# Crystals that contain selenium, calculated density, mean nearest-neighbour distance and band gap

This entry records density, mean nearest-neighbour distance and band gap for 12 crystals that contain selenium. None of the values are measured: each comes from an r2SCAN+D3(BJ) calculation in VASP.

\begin{tabular}{lrrrr}
\hline
crystal & structure & density (g/cm³) & mean nearest-neighbour distance (Å) & band gap (eV) \\
\hline
Pt4Te3Se3S2 & P3m1 & 9.33 & 2.5488 & 0.0 \\
Ta2W2Se7S & Pm & 8.64 & 2.5269 & 0.0 \\
ZrHfTaNbSe8 & P2/m & 6.94 & 2.6159 & 0.0 \\
NbVSe4 & R3m & 6.05 & 2.5484 & 0.0 \\
ZrTeSe2 & Pm & 6.05 & 2.6374 & 0.0 \\
Sn2TeSe3 & P-3m1 & 6.00 & 2.7744 & 0.0 \\
Ti2Te3Se & P2\_1/m & 5.86 & 2.6883 & 0.0 \\
HfTi3Se8 & P-3m1 & 5.83 & 2.5660 & 0.0 \\
WSe3 & P6/mmm & 5.49 & 2.4545 & 0.0 \\
Sc2SbAsTe2Se4 & Pm & 5.46 & 2.7232 & 0.5 \\
Ga6Te4SeS & Cm & 5.04 & 2.4836 & 1.3 \\
CdSe4S & Pmn2\_1 & 4.00 & 2.3488 & 0.9 \\
\hline
\end{tabular}

Where the band gap is larger, the density is mostly lower, though not in every case. Ga6Te4SeS goes against this: its band gap is larger than that of CdSe4S (1.3 eV against 0.9 eV), yet its density is higher (5.04 g/cm³ against 4.00 g/cm³). The highest density in the table belongs to Pt4Te3Se3S2 (9.33 g/cm³), and the lowest to CdSe4S (4.00 g/cm³).